### Computed values of minimum optical phonon frequency and bulk modulus, crystals that contain phosphorus

The table below lists 8 crystals that contain phosphorus with their minimum optical phonon frequency and bulk modulus. All values were calculated with PET-OMat-S in UPET 0.3.1.

| crystal | structure | min. optical phonon at Γ (cm⁻¹) | bulk modulus (GPa) |
|---|---|---|---|
| Fe3NiP2 | Pmn2_1 | 125.1 | 211.1 |
| Al8SbP7 | Cm | 51.6 | 75.4 |
| Al4AsP3 | Amm2 | 81.5 | 78.9 |
| CrFeCo2P2 | P-62m | 128.0 | 185.7 |
| AlGa5As3P3 | Cm | 65.9 | 67.1 |
| TaNb2P3 | P-6m2 | 137.2 | 189.7 |
| In4As3P | P3m1 | 36.0 | 49.6 |
| V3Al3P8 | R3 | 64.4 | 55.6 |

In most cases, the crystal with the higher minimum optical phonon frequency also has the higher bulk modulus. This does not hold for CrFeCo2P2 and Fe3NiP2. The minimum optical phonon frequency of CrFeCo2P2 is higher (128.0 cm⁻¹ against 125.1 cm⁻¹), but its bulk modulus of 185.7 GPa is lower than the 211.1 GPa of Fe3NiP2. Splitting the table helps here: the 4 crystals that contain aluminium have an average bulk modulus of 69.2 GPa, the other crystals one of 159.0 GPa.